Calculations with RPBE in GPAW 26.7.0 provide the band gaps of 10 crystals of space group Pm that contain nitrogen, which are given in the table below. The geometries entering these calculations come from an earlier relaxation with PBEsol. Unlike the other columns, the mean atomic mass is not calculated but taken from the formula.

\begin{tabular}{lrr}
\hline
crystal & mean atomic mass (u) & band gap (eV) \\
\hline
Si2GeSn3N8 & 43 & 1.3 \\
ZrZnAl2N4 & 33 & 2.5 \\
Ga3AlN4 & 37 & 2.6 \\
AlGa3As2N2 & 52 & 0.0 \\
ZrHf3C2N2 & 85 & 0.0 \\
Sc3GaIn2N6 & 43 & 1.6 \\
Hf3Si2GeN8 & 55 & 2.1 \\
Ge5SnN8 & 42 & 1.7 \\
ScGaInN3 & 45 & 0.7 \\
ScGa3In2N6 & 47 & 0.6 \\
\hline
\end{tabular}

On the whole, the crystals with the larger band gap are those with the lower mean atomic mass. Not every pair follows this pattern. For Hf3Si2GeN8 the band gap is 2.1 eV and for Si2GeSn3N8 it is 1.3 eV, so Hf3Si2GeN8 has the larger band gap, yet the mean atomic mass of Hf3Si2GeN8, 55 u, is higher than the 43 u of Si2GeSn3N8. Measured band gaps are usually larger than those calculated with RPBE.